Calculated density and mean nearest-neighbour distance across crystals that contain arsenic

Calculations with MACE-MPA-0 in MACE supply the density and mean nearest-neighbour distance of 11 crystals that contain arsenic, which the following table sets side by side. The mean atomic mass does not come from the calculations. It follows directly from the chemical formula.

```
crystal        structure  density (g/cm³)  mean atomic mass (u)  mean nearest-neighbour distance (Å)
In4As3P             Pmm2            5.144                    89                               2.6317
AlGa3AsP3            R3m            3.903                    50                               2.3901
AlGa2In2SbAs4         Cm            5.017                    82                               2.5392
Ga3AlAs4           I-42m            4.717                    67                               2.4782
Ga2InAs3            P3m1            5.153                    80                               2.5166
EuRh2As2          I4/mmm            8.465                   102                               2.6401
BaCo2As2O8           R-3            4.829                    41                               1.8798
Al4Ga4As5N3           Pm            4.604                    50                               2.1494
Al8SbAs7              Pm            3.711                    54                               2.4837
Al5Sb2As3             C2            3.909                    60                               2.5151
Al8Sb4As3P            C2            3.851                    60                               2.4995
```

Crystals with a larger mean nearest-neighbour distance mostly have a higher mean atomic mass as well. Compare Al5Sb2As3 with Ga3AlAs4. The mean nearest-neighbour distance is larger for Al5Sb2As3, 2.5151 Å against 2.4782 Å, and still the mean atomic mass of Al5Sb2As3 is lower: 60 u against 67 u. The mean nearest-neighbour distance ranges from 1.8798 Å for BaCo2As2O8 up to 2.6401 Å for EuRh2As2.